Computed Poisson's ratio, volume per atom and minimum optical phonon frequency, crystals of space group Pmn2_1

This data set lists the Poisson's ratio, volume per atom and minimum optical phonon frequency of 14 crystals of space group Pmn2_1. All values were calculated with PET-MAD-S 1.6 in UPET 0.3.1.

| crystal | Poisson's ratio | volume per atom (Å³) | min. optical phonon at Γ (cm⁻¹) |
|---|---|---|---|
| LiBiPCl | 0.23 | 24.060 | 47 |
| Li3BiO4 | 0.30 | 11.905 | 71 |
| Pd2SiSn | 0.32 | 17.094 | 81 |
| AlCd2AgS4 | 0.37 | 23.275 | 36 |
| PdPtSi2 | 0.30 | 14.907 | 60 |
| Al2SbAs | 0.26 | 26.066 | 62 |
| Pd2GeSn | 0.36 | 17.814 | 77 |
| Hf2SiC | 0.23 | 16.147 | 90 |
| TaNbO4 | 0.33 | 11.774 | 81 |
| OsBiP | 0.23 | 19.326 | 74 |
| GaBSbN | 0.22 | 14.756 | 99 |
| ZnAg2SnS4 | 0.38 | 23.020 | 27 |
| TiPtGe2 | 0.31 | 16.716 | 71 |
| In2TeS | 0.24 | 29.310 | 33 |

Of the crystals listed, TaNbO4 has the smallest volume per atom (11.774 Å³) and In2TeS the largest (29.310 Å³). Crystals with a larger volume per atom generally have a lower minimum optical phonon frequency, although the pattern is not without exceptions. The trend does not hold for Pd2SiSn and Li3BiO4. Although Pd2SiSn has the larger volume per atom of the two (17.094 Å³ versus 11.905 Å³), its minimum optical phonon frequency of 81 cm⁻¹ is higher than that of Li3BiO4 (71 cm⁻¹). For PdPtSi2 and GaBSbN, the volume per atom is much the same, 14.907 Å³ as against 14.756 Å³. The minimum optical phonon frequency is not: 60 cm⁻¹ for PdPtSi2 and 99 cm⁻¹ for GaBSbN.